Table of minimum direct gaps for crystals of four elements

This table collects calculated minimum direct gaps for 11 crystals of four elements. The method throughout is WC, and the program is SIESTA. All structures were first relaxed with PBEsol. Only then were the listed properties calculated, with a different method. The mean atomic mass needs no calculation of this kind, since it is fixed by the formula of each crystal.

| crystal | structure | minimum direct gap (eV) | mean atomic mass (u) |
|---|---|---|---|
| InCuW2O8 | C2/c | 0.77 | 56.17 |
| BaLa2HfO6 | P2_1/c | 3.75 | 68.96 |
| Mg4ZrTiO8 | C2/m | 3.01 | 26.02 |
| La2LuAlO6 | Pm | 3.62 | 57.58 |
| CsSO2F | Pnma | 4.68 | 43.19 |
| YGa2InO6 | R32 | 1.96 | 43.92 |
| ZrZnCu2S4 | I-42m | 1.12 | 51.49 |
| Sr3Hf2SnO9 | P-3m1 | 4.46 | 58.84 |
| SrHf2PbO6 | I-42m | 3.41 | 74.78 |
| Sc2AlInN4 | P2/m | 1.45 | 35.97 |
| LaYAl2O6 | P-3m1 | 3.67 | 37.78 |

The minimum direct gap ranges from 0.77 eV for InCuW2O8 to 4.68 eV for CsSO2F. Knowing the minimum direct gap of a crystal here tells one little about its mean atomic mass. Although the minimum direct gap of La2LuAlO6 (3.62 eV) is close to that of LaYAl2O6 (3.67 eV), their mean atomic masses are well apart, at 57.58 u and 37.78 u.